Crystals that contain tantalum: density and maximum zone-centre phonon frequency without LO shift

For 7 crystals that contain tantalum, the table gives density and maximum zone-centre phonon frequency without LO shift as calculated with PBE in CP2K.

| crystal | structure | density (g/cm³) | max. phonon at Γ, no LO shift (cm⁻¹) |
|---|---|---|---|
| TaNb3N4 | Pmm2 | 9.7 | 587.69 |
| TaC | rock salt | 14.5 | 547.35 |
| TiTaSi2 | Pmmm | 7.8 | 390.80 |
| Ta4Al3Ru | Im-3m | 11.4 | 308.80 |
| TaW2Mo | Pmmm | 16.3 | 247.97 |
| TaW | Cmmm | 17.9 | 192.36 |
| TaIr3 | Cu3Au type | 21.0 | 169.87 |

Of the crystals in the table, TaIr3 has the highest density, 21.0 g/cm³, and TiTaSi2 the lowest density, 7.8 g/cm³. In most cases, the maximum zone-centre phonon frequency without LO shift is lower where the density is higher. TaNb3N4 runs against this: its density is higher than that of TiTaSi2 (9.7 g/cm³ against 7.8 g/cm³), yet its maximum zone-centre phonon frequency without LO shift, 587.69 cm⁻¹, is higher than the 390.80 cm⁻¹ of TiTaSi2.